# Outward shift of the neighbours and gap between filled and empty levels calculated for point defects in crystals that contain iodine

For 7 point defects in crystals that contain iodine, the outward shift of the neighbours and gap between filled and empty levels were obtained from PBE+D3(BJ) calculations in Quantum ESPRESSO 7.5 and are collected in the following table.

| crystal | crystal structure | defect | mean outward shift of neighbours (Å) | gap between filled and empty levels (eV) |
|---|---|---|---|---|
| SnPbI2Br2 | R3m | Br-on-I antisite (next to 3 Sn), cell of 24 atoms | -0.04 | 2.060 |
| Pb2I3Br | P3m1 | Br vacancy, cell of 23 atoms | -0.19 | 0.232 |
| CdPbI4 | P3m1 | I vacancy (site 1 of 4), cell of 23 atoms | -0.22 | 0.178 |
| PbI2 | P6_3mc | I vacancy (site 1 of 4), cell of 35 atoms | -0.26 | 0.054 |
| BiI | C2/m | I vacancy (site 1 of 2), cell of 23 atoms | -0.39 | 0.000 |
| CdHg3I8 | P-42m | I vacancy (next to 2 Hg), cell of 23 atoms | 0.54 | 0.000 |
| ZnI2O6 | P3 | I vacancy (site 2 of 2), cell of 26 atoms | 0.40 | 0.000 |

For the 4 crystals that contain lead, the gap between filled and empty levels averages 0.631 eV, against 0.000 eV for all other entries. No clear relation between the gap between filled and empty levels and the outward shift of the neighbours is apparent in this table.